# Table of maximum shift of a host atom, outward shift of the neighbours and defect formation energy for germanium vacancies

Below are the maximum shift of a host atom, outward shift of the neighbours and defect formation energy of 7 germanium vacancies. They were calculated with PBE. The program was CP2K.

| crystal | crystal structure | defect | max. shift of a host atom (Å) | mean outward shift of neighbours (Å) | defect formation energy (eV) |
|---|---|---|---|---|---|
| Si5Ge4Sn | Imm2 | Ge vacancy (next to 2 Ge and 2 Si), cell of 49 atoms | 0.6 | -0.41 | 2.75 |
| Si7Ge8Sn | Pm | Ge vacancy (site 5 of 8), cell of 31 atoms | 2.2 | -0.63 | 2.28 |
| SiGeO4 | I-4 | Ge vacancy, cell of 29 atoms | 1.0 | -0.33 | 8.89 |
| SiGe2 | C2/m | Ge vacancy (site 3 of 4), cell of 35 atoms | 2.2 | -0.60 | 2.50 |
| Si7Ge | I-42m | Ge vacancy, cell of 31 atoms | 0.1 | -0.09 | 3.44 |
| WSiGe | I4mm | Ge vacancy, cell of 26 atoms | 0.3 | -0.04 | 1.67 |
| Si3Ge2SnC2 | P3m1 | Ge vacancy (3-fold site), cell of 31 atoms | 0.6 | -0.58 | 0.82 |

Where the outward shift of the neighbours is larger, the maximum shift of a host atom is usually smaller. Compare the Ge vacancy in SiGeO4 with the Ge vacancy in Si3Ge2SnC2. The outward shift of the neighbours is larger for the Ge vacancy in SiGeO4 (-0.33 Å against -0.58 Å). The maximum shift of a host atom is larger for the Ge vacancy in SiGeO4 (1.0 Å against 0.6 Å). This runs against the tendency. All defects here carry no charge. The energies refer to exchanging atoms with the pure elements.